The volume per atom, band gap and density of crystals of space group Imm2

Calculations with PBEsol, performed in VASP 6.6.1, provide the volume per atom, band gap and density of 7 crystals of space group Imm2, which are shown in the table.

| crystal | volume per atom (Å³) | band gap (eV) | density (g/cm³) |
|---|---|---|---|
| MgSe | 26.2 | 2.48 | 3.27 |
| InP | 25.5 | 0.49 | 4.75 |
| AgI | 33.5 | 1.18 | 5.81 |
| PbTe | 46.8 | 0.44 | 5.94 |
| MoBi | 30.1 | 0.00 | 8.42 |
| LuAg3P2 | 17.6 | 0.00 | 8.80 |
| AuAs | 23.6 | 0.00 | 9.56 |

The highest density in the table belongs to AuAs (9.56 g/cm³), while MgSe has the lowest (3.27 g/cm³). The band gap and the density tend to move in opposite directions: most crystals with a larger band gap have a lower density. The comparison of AgI with InP runs against this pattern. Although AgI has a larger band gap (1.18 eV versus 0.49 eV), its density of 5.81 g/cm³ is higher than that of InP (4.75 g/cm³).